### Calculated formation energy, density and volume per atom of crystals of space group P3m1 that contain phosphorus

The 7 crystals of space group P3m1 that contain phosphorus considered here were each calculated with MACE-MPA-0+D3(BJ), using MACE 0.3.16, and their formation energy, density and volume per atom are collected in the table.

```
crystal  formation energy (eV/atom)  density (g/cm³)  volume per atom (Å³)
CuAsPCl                       -0.21              4.7                18.235
GaBSbP                         0.00              5.0                19.254
CuSbPBr                       -0.17              5.8                21.075
Al2AsP                        -0.50              3.1                21.397
Ga6As5P                       -0.33              5.1                22.499
Al2SbP                        -0.26              3.6                24.147
BiPTe2                         0.02              7.3                28.232
```

In the majority of cases, the crystals of higher density are also those of higher formation energy. Ga6As5P and CuAsPCl go against this tendency. Ga6As5P has the higher density of the two (5.1 g/cm³ against 4.7 g/cm³). Yet its formation energy is lower: -0.33 eV/atom against -0.21 eV/atom. The density ranges from 3.1 g/cm³ for Al2AsP to 7.3 g/cm³ for BiPTe2.